Here are 13 crystals that contain yttrium, each with its maximum atomic spin moment and band gap as calculated with r2SCAN in GPAW 26.7.0.

```
crystal   structure  max. spin moment of an atom (μB)  band gap (eV)
Y3CoO6        P-62m                             2.936            0.0
YCo3           R-3m                             1.851            0.0
YNi3           R-3m                             0.406            0.0
Y2TiAlO6     P4/mmm                             0.521            0.0
Y3TiO6        P-62m                             0.596            0.0
Y2Ru2O7       Fd-3m                             1.594            0.0
YInCo2         Pmma                             1.902            0.0
YFeO3      P6_3/mmc                             4.076            0.3
Y5Mo2O12       C2/m                             0.328            0.4
Y3VO6         P-62m                             1.733            0.7
YTiAl2O6         R3                             0.731            0.8
NaY2FeO6        R-3                             2.624            1.4
YCrO3          Pnma                             2.698            2.1
```

In this set, the maximum atomic spin moment and the band gap seem to vary independently of each other. Of all entries, YFeO3 has the largest maximum atomic spin moment (4.076 μB) and Y5Mo2O12 the smallest maximum atomic spin moment (0.328 μB).